### Computed maximum zone-centre phonon frequency without LO shift, formation energy and density for crystals that contain nitrogen

The maximum zone-centre phonon frequency without LO shift, formation energy and density reported here for 7 crystals that contain nitrogen are calculated values. They were obtained with UPET 0.3.1, using PET-OMAD-S+D3(BJ).

| crystal | structure | max. phonon at Γ, no LO shift (cm⁻¹) | formation energy (eV/atom) | density (g/cm³) |
|---|---|---|---|---|
| Al3In5P4N4 | P3m1 | 722 | -0.186 | 4.86 |
| GaInN2 | P3m1 | 658 | -0.303 | 6.69 |
| GaN | zinc blende | 545 | -0.678 | 6.21 |
| AlInBN3 | Cm | 938 | -0.747 | 5.44 |
| ScAlIn2N4 | Cm | 656 | -0.829 | 5.49 |
| ScB7N8 | Amm2 | 1557 | -1.045 | 2.50 |
| MgSiN2 | R3m | 1044 | -1.046 | 3.13 |

The maximum zone-centre phonon frequencies without LO shift and densities in the table are broadly anticorrelated: crystals with a higher maximum zone-centre phonon frequency without LO shift mostly show a lower density. Counter to this tendency, the density of GaInN2 (6.69 g/cm³) is higher than that of GaN (6.21 g/cm³), even though the maximum zone-centre phonon frequency without LO shift of GaInN2 is higher (658 cm⁻¹ vs 545 cm⁻¹). The density ranges from 2.50 g/cm³ for ScB7N8 to 6.69 g/cm³ for GaInN2.